For 13 sheets that contain germanium, minimum direct gap and mean nearest-neighbour distance were computed. The method was r2SCAN, and the program was the unnamed code. The table shows the results.

| crystal | minimum direct gap (eV) | mean nearest-neighbour distance (Å) |
|---|---|---|
| ScGeSbTe4 | 0.195 | 2.8934 |
| GeBiSbTe4 | 0.674 | 2.9902 |
| GeSnSe3S | 0.839 | 2.5363 |
| GaGe2SbS5 | 0.876 | 2.5947 |
| Ge2BiSbS5 | 0.900 | 2.7004 |
| PtGe2Se3S3 | 0.970 | 2.4283 |
| YGe2SbS5 | 0.993 | 2.6798 |
| Ge3BiSb5Te12 | 1.005 | 2.9787 |
| GeSeS | 1.017 | 2.4710 |
| Ge2BrN | 1.309 | 2.1531 |
| CdGeSn2O4 | 1.603 | 2.0820 |
| ZnGeSn2O4 | 2.827 | 2.0022 |
| MgGeSn2O4 | 2.831 | 2.0168 |

A larger minimum direct gap mostly goes with a smaller mean nearest-neighbour distance. Ge3BiSb5Te12 does not follow this. Its minimum direct gap is larger than that of GeSnSe3S, 1.005 eV against 0.839 eV. Yet its mean nearest-neighbour distance is larger: 2.9787 Å against 2.5363 Å.